## Crystals of space group R3: minimum direct gap and lattice parameter a

Below you will find 7 crystals of space group R3. Their minimum direct gap and lattice parameter a were computed with BLYP in SIESTA.

| crystal | minimum direct gap (eV) | a (Å) |
|---|---|---|
| LaGa2BiO6 | 2.96 | 5.70 |
| Al3BiO6 | 2.70 | 5.21 |
| ScGa2BiO6 | 2.74 | 5.50 |
| LiNb2AgO6 | 2.35 | 5.51 |
| NaLiNb2O6 | 3.07 | 5.45 |
| Sc3BiO6 | 3.05 | 5.61 |
| KLiNb2O6 | 2.58 | 5.69 |

NaLiNb2O6 comes out on top in minimum direct gap, at 3.07 eV, while LiNb2AgO6 sits at the bottom with 2.35 eV. Knowing the lattice parameter a of one of these crystals tells you little about its minimum direct gap.